For 10 point defects in crystals that contain sulfur, the table reports the maximum atomic spin moment and gap between filled and empty levels. All entries come from PBE+D3(BJ) calculations that we run in CP2K.

```
crystal	crystal structure	defect	max. spin moment of an atom (μB)	gap between filled and empty levels (eV)
SnS2	CdI2 type	N-doped, +1.6% biaxial strain in the (0001) plane, cell of 27 atoms	0.875	0.362
GaSBr	Pmmn	Te-doped, cell of 24 atoms	0.856	0.408
Sn2SeS3	P3m1	N-doped, cell of 36 atoms	0.826	0.084
ZnCdP2S6	C2	P-on-S antisite (site 2 of 3), cell of 30 atoms	0.523	0.028
SeS2	C2	Li interstitial, cell of 25 atoms	0.436	0.150
SnSeS	P3m1	P-doped, cell of 36 atoms	0.426	0.000
CaLi2GeSO3	Cm	Sb-doped, cell of 32 atoms	0.356	0.350
Sb2TeSeS	R3m	Si-doped, cell of 35 atoms	0.346	0.112
InS	C2/m	S-on-In antisite, +1% biaxial strain in the (001) plane, cell of 36 atoms	0.332	0.000
Sn4Se3S5	Cm	Se vacancy (site 2 of 2), cell of 23 atoms	0.000	0.000
```

With 0.875 μB, N-doped SnS2 reaches the largest maximum atomic spin moment of the set. The Se vacancy in Sn4Se3S5 marks the other end with 0.000 μB. A larger maximum atomic spin moment mostly goes with a larger gap between filled and empty levels in this set. The trend does not hold for N-doped Sn2SeS3 and Sb-doped CaLi2GeSO3. Although the maximum atomic spin moment of N-doped Sn2SeS3 is larger (0.826 μB against 0.356 μB), its gap between filled and empty levels is smaller (0.084 eV against 0.350 eV). We find a further counterexample in the P-on-S antisite in ZnCdP2S6 and Si-doped Sb2TeSeS. With 0.523 μB, the P-on-S antisite in ZnCdP2S6 has the larger maximum atomic spin moment, while Si-doped Sb2TeSeS reaches 0.346 μB. The gap between filled and empty levels of the P-on-S antisite in ZnCdP2S6, however, is smaller, at 0.028 eV compared with 0.112 eV for Si-doped Sb2TeSeS.